Here are 13 films with (010) faces. For each one the table gives the mean nearest-neighbour distance and surface energy. These are calculated values, from r2SCAN runs in the unnamed plane-wave code.

```
crystal         crystal structure    film  mean nearest-neighbour distance (Å)  surface energy (J/m²)
TaNbP2(010)                    Pc  18.7 Å                                 2.50                   2.32
CoNiGe2(010)               Pmn2_1  10.7 Å                                 2.33                   2.39
GaInN2(010)                  R-3m   7.9 Å                                 2.09                   1.79
SrS3(010)                    Aea2   8.1 Å                                 2.30                   0.31
TiSiGe(010)                  Fdd2   4.3 Å                                 2.48                   1.61
TiVSi4(010)                  Amm2   5.2 Å                                 2.46                   2.04
Ba6NO3F2(010)                C2/m   5.9 Å                                 2.58                   0.50
AlBN2(010)                 Pmc2_1  20.1 Å                                 1.66                   3.04
TiTaAl4(010)                 Amm2   9.7 Å                                 2.73                   1.94
IrGeP(010)                 Pmn2_1  10.8 Å                                 2.33                   2.22
Sc2TiSiO7(010)                 Cm   8.7 Å                                 1.77                   1.38
BaSe2(010)                   C2/c   7.2 Å                                 2.68                   0.62
PbO2(010)                    Pbcn   8.9 Å                                 2.11                   1.06
```

Of all the crystals here, AlBN2(010) has the highest surface energy: 3.04 J/m². At the other end sits SrS3(010), with 0.31 J/m². These crystals show no clear relation between surface energy and mean nearest-neighbour distance.